### Results for crystals that contain hafnium: bulk moduli

The table lists the bulk moduli of 17 crystals that contain hafnium, calculated with LDA in the unnamed code. The mean atomic mass column derives from the formula of each crystal, not from the calculations.

| crystal | mean atomic mass (u) | bulk modulus (GPa) |
|---|---|---|
| HfSiO4 (I4_1/amd) | 45 | 244 |
| HfNi (Cmcm) | 119 | 176 |
| HfSi (Pnma) | 103 | 167 |
| HfC (P6_3/mmc) | 95 | 260 |
| HfO2 (fluorite) | 70 | 283 |
| HfRh3 (Pm-3m) | 122 | 264 |
| Hf2N (P4_2/mnm) | 124 | 217 |
| HfOs (CsCl type) | 184 | 253 |
| HfO2 (P4_2/mnm) | 70 | 234 |
| HfCo7 (P4/mmm) | 74 | 264 |
| Hf2Au (I4/mmm) | 185 | 156 |
| HfPt3 (Pm-3m) | 191 | 275 |
| HfGeS (P4/nmm) | 94 | 145 |
| HfPt (Cmcm) | 187 | 199 |
| HfRu (CsCl type) | 140 | 226 |
| SrHfO3 (P4mm) | 63 | 170 |
| HfW2 (Fd-3m) | 182 | 244 |

In this table, the mean atomic mass and the bulk modulus show no clear relation. The bulk modulus ranges from 145 GPa for HfGeS to 283 GPa for HfO2 (fluorite). A close match in mean atomic mass (185 u for Hf2Au, 182 u for HfW2) comes with a clear difference in bulk modulus (156 GPa for Hf2Au, 244 GPa for HfW2).